## Films that contain arsenic and their electron affinity, minimum direct gap and ionisation energy

We calculate the electron affinity, minimum direct gap and ionisation energy of 16 films that contain arsenic with HSEsol in VASP, and the following table reports the results. The geometries rest on PBEsol, with which we relax each crystal before the calculations reported here.

| crystal | crystal structure | film | electron affinity (eV) | minimum direct gap (eV) | ionisation energy (eV) |
|---|---|---|---|---|---|
| Sr2Zn2AsPF2(100) | – | 8 Å, P at the surface | 2.209 | 1.811 | 4.0 |
| SrZnAsF(100) | – | 8 Å, As at the surface | 2.329 | 1.728 | 4.1 |
| Sr2Zn2BiAsF2(100) | – | 8 Å, Bi at the surface | 2.454 | 0.682 | 3.1 |
| Sr2Zn2SbAsF2(100) | – | 8 Å, Sb at the surface | 2.548 | 1.219 | 3.6 |
| NaBeAs(11-20) | P6_3/mmc | 7.6 Å | 2.777 | 2.301 | 5.1 |
| In3As2P(110) | C222_1 | 5.7 Å | 3.440 | 1.702 | 5.1 |
| GaIn2As3(11-20) | P3m1 | 4.2 Å | 3.442 | 2.358 | 5.6 |
| GaInAs2(100) | Pmn2_1 | 4.2 Å | 3.452 | 2.212 | 5.7 |
| In2SbAs(110) | – | 9 Å, Sb at the surface | 3.664 | 1.262 | 4.9 |
| Ga3SbAs2(11-20) | P3m1 | 8.2 Å | 3.866 | 1.729 | 5.3 |
| AlInSbAs(11-20) | R3m | 8.7 Å | 3.877 | 1.628 | 5.4 |
| GaAs(110) | zinc blende | 12.1 Å | 3.897 | 1.749 | 5.4 |
| In2AsP(110) | – | 9 Å, P at the surface | 4.007 | 1.544 | 5.6 |
| RhAsTe(001) | P2_13 | 15.4 Å | 4.698 | 0.728 | 5.3 |
| TaAs(100) | I4_1md | 3.4 Å | 4.747 | 0.466 | 5.2 |
| Al5As2P3(100) | Imm2 | 5.9 Å | 5.080 | 1.118 | 6.0 |

The ionisation energy spans a range from 3.1 eV for Sr2Zn2BiAsF2(100) to 6.0 eV for Al5As2P3(100). As a rule, though not without exception, the crystals with the higher ionisation energy also show the larger electron affinity. One exception concerns GaInAs2(100) and TaAs(100): GaInAs2(100) has the higher ionisation energy, 5.7 eV compared with 5.2 eV, but its electron affinity, 3.452 eV, is smaller than the 4.747 eV of TaAs(100). Consider In3As2P(110) and TaAs(100). Their ionisation energy nearly coincides at 5.1 eV and 5.2 eV, while the electron affinity takes the distinct values 3.440 eV and 4.747 eV. A mean ionisation energy of 3.7 eV characterizes the 4 crystals that contain zinc, compared with 5.4 eV for the others.